**Results for point defects in crystals that contain zirconium: substitution energy and change in volume per atom**

This table collects our PBEsol results for the substitution energy and change in volume per atom of 7 point defects in crystals that contain zirconium. We run all calculations in VASP.

```
crystal,crystal structure,defect,substitution energy (eV),change in volume (%)
ZrCr2,cubic Laves,"Mo-doped, cell of 24 atoms",0.4,-1.624
ZrNbO4,P-4m2,"Hf-doped, cell of 24 atoms",-0.3,-0.337
Zr2Hf2N3,R3m,"C-doped, cell of 28 atoms",1.8,0.524
ZrV2,I4_1/amd,"Ti-doped, −1.2% biaxial strain in the (001) plane, cell of 24 atoms",0.1,-0.998
ZrHfO4,Pc,"F-doped, cell of 24 atoms",1.3,0.692
Zr4O,Pm-3m,"C-doped, cell of 35 atoms",4.1,0.698
ZrOsP,P-62m,"S-doped, cell of 27 atoms",1.1,0.171
```

- The substitution energy tends to rise with the change in volume per atom: where the change in volume per atom is larger, the substitution energy is mostly higher too.
- Hf-doped ZrNbO4 and Mo-doped ZrCr2 go against this tendency: Hf-doped ZrNbO4 has the larger change in volume per atom (−0.337 % against −1.624 %), yet its substitution energy is lower, −0.3 eV against 0.4 eV.
- With almost equal change in volume per atom, 0.692 % for F-doped ZrHfO4 and 0.698 % for C-doped Zr4O, the two crystals still differ clearly in substitution energy (1.3 eV and 4.1 eV).

Defect energies refer to neutral defects, with atoms exchanged with the pure elements.